For 13 crystals of space group P-3m1 that contain nitrogen, we calculated density and lattice parameter a with PET-OMAD-S, using UPET. The results are given in the following table. The mean atomic mass listed in the table is not a calculated result. It follows directly from the chemical formula.

<table>
<tr><th>crystal</th><th>density (g/cm³)</th><th>a (Å)</th><th>mean atomic mass (u)</th></tr>
<tr><td>Li2ZrN2</td><td>4.44</td><td>3.26</td><td>27</td></tr>
<tr><td>V2N3</td><td>5.80</td><td>2.77</td><td>29</td></tr>
<tr><td>Y2AlN3</td><td>5.57</td><td>3.28</td><td>41</td></tr>
<tr><td>Nb2SiN3</td><td>7.40</td><td>2.83</td><td>43</td></tr>
<tr><td>VMoN2</td><td>7.98</td><td>2.78</td><td>44</td></tr>
<tr><td>Zr2CN</td><td>7.07</td><td>3.21</td><td>52</td></tr>
<tr><td>HfV2N3</td><td>9.39</td><td>3.05</td><td>54</td></tr>
<tr><td>RuMo7N8</td><td>9.38</td><td>2.84</td><td>55</td></tr>
<tr><td>Y2InN3</td><td>6.76</td><td>3.40</td><td>56</td></tr>
<tr><td>HfTiNbN3</td><td>9.61</td><td>3.09</td><td>60</td></tr>
<tr><td>TaNb2N3</td><td>10.78</td><td>3.10</td><td>68</td></tr>
<tr><td>Hf4Nb2CN5</td><td>12.15</td><td>3.09</td><td>82</td></tr>
<tr><td>Hf8Mo4CN3</td><td>12.71</td><td>3.13</td><td>117</td></tr>
</table>

The lattice parameter a ranges from 2.77 Å for V2N3 to 3.40 Å for Y2InN3. No clear connection between the lattice parameter a and the density can be seen in these data. The 3 crystals that contain vanadium have a mean lattice parameter a of 2.87 Å, the others one of 3.12 Å.